Computed Debye temperature and shear modulus for a set of crystals that contain calcium

The following table gives 7 crystals that contain calcium together with their Debye temperature and shear modulus, as obtained from PET-OMAD-S+D3(BJ) calculations run in UPET. The column with the mean atomic mass follows from the formula alone, not from the calculations. A word of caution: calculations like these say nothing about whether every crystal here can be made, and some of them are known only on paper.

```
crystal       structure  elastic Debye temperature (K)  mean atomic mass (u)  shear modulus (GPa)
Na4SrCaV8O24       P422                          402.4                 26.61                   27
CaCl2          fluorite                          284.0                 36.99                   15
CaMgAlAgS4          I-4                          217.4                 40.93                   10
SrCaPBr          P4/mmm                          312.8                 59.64                   30
Sr2Ca2AsPBr2     I4/mmm                          292.1                 65.14                   28
SrCaAsBr         P4/mmm                          267.4                 70.63                   26
CaMgPb2P4           I-4                          159.9                 75.33                    9
```

The Debye temperature follows the shear modulus fairly well here. In most pairs of crystals, the one with the higher shear modulus also has the higher Debye temperature. One exception is worth pointing out: SrCaPBr has a higher shear modulus than Na4SrCaV8O24 (30 GPa against 27 GPa), but its Debye temperature is lower, 312.8 K compared with 402.4 K. Na4SrCaV8O24 stands out with the highest Debye temperature in the table (402.4 K), while the lowest Debye temperature belongs to CaMgPb2P4 (159.9 K).